For each of 13 crystals that contain oxygen, the table gives density, elastic constant C12 and mean nearest-neighbour distance. These are PET-OMAD-S+D3(BJ) results obtained with UPET.

| crystal | density (g/cm³) | C12 (GPa) | mean nearest-neighbour distance (Å) |
|---|---|---|---|
| Si3GeO8 (R-3) | 5.2 | 163.0 | 1.8037 |
| GaWBiO6 (P312) | 8.3 | 123.6 | 1.9767 |
| Li2NbBiO6 (R3) | 6.1 | 79.5 | 1.9992 |
| GaBiSO6 (P312) | 6.8 | 150.5 | 1.7868 |
| AlInO3 (R3m) | 5.9 | 162.9 | 1.9298 |
| Cu2O (Pn-3m) | 6.5 | 141.6 | 1.8126 |
| LaOF (R-3m) | 6.0 | 4.9 | 2.4505 |
| SrSnO3 (cubic perovskite) | 6.4 | 78.4 | 2.1839 |
| TiO2 (rutile) | 4.4 | 296.2 | 1.9354 |
| NaTaO3 (P4/mbm) | 7.2 | 83.6 | 2.0709 |
| BaSnO3 (cubic perovskite) | 7.3 | 87.6 | 2.2193 |
| GeO2 (P4_2/mnm) | 6.2 | 206.4 | 1.8786 |
| GeSn3O8 (R-3) | 7.4 | 161.0 | 1.9656 |

The elastic constant C12 of TiO2, 296.2 GPa, is the highest in the table. That of LaOF, 4.9 GPa, is the lowest. Mean nearest-neighbour distance and elastic constant C12 tend to move in opposite directions: where mean nearest-neighbour distance is larger, elastic constant C12 is mostly lower. TiO2 and GaBiSO6 depart from this. The mean nearest-neighbour distance of TiO2 is larger (1.9354 Å against 1.7868 Å), but its elastic constant C12 is higher (296.2 GPa against 150.5 GPa). For AlInO3 and TiO2, mean nearest-neighbour distance is almost the same (1.9298 Å, 1.9354 Å), while elastic constant C12 is clearly not (162.9 GPa, 296.2 GPa).